Crystals that contain hafnium compared by maximum atomic spin moments

SIESTA 5.4.2 calculations with LDA gave the maximum atomic spin moments of the 17 crystals that contain hafnium in the table. Geometries come from an earlier relaxation with PBEsol. The mean atomic mass is given by the formula rather than calculated.

```
crystal,max. spin moment of an atom (μB),mean atomic mass (u)
HfVSe4 (Pc),1.35,91
HfTiMn2O6 (R3),4.37,43
HfVSn2S8 (C2/m),0.83,60
HfVCu2O4 (P4/mmm),2.00,53
HfVO4 (Pc),0.95,49
HfVS4 (Pc),1.15,60
SrHfFe2O6 (R32),2.52,47
Hf2CrN3 (C2/m),1.33,75
Sr2HfRuO6 (I4/m),1.32,55
HfMoO4 (P2_1/c),1.41,56
Hf2NbVO8 (Cmm2),1.62,52
Hf2CrN3 (C2/c),2.06,75
Hf4NbCrN6 (P-3m1),1.79,79
HfTi2VS8 (P2/m),0.59,48
Hf2MnAs2 (Cm),2.39,112
HfNbVMoO8 (P2),1.78,46
HfTiNbVO8 (Pm),1.52,42
```

The maximum atomic spin moment ranges from 0.59 μB for HfTi2VS8 to 4.37 μB for HfTiMn2O6. A plot of mean atomic mass against maximum atomic spin moment for these crystals would show scatter rather than a trend.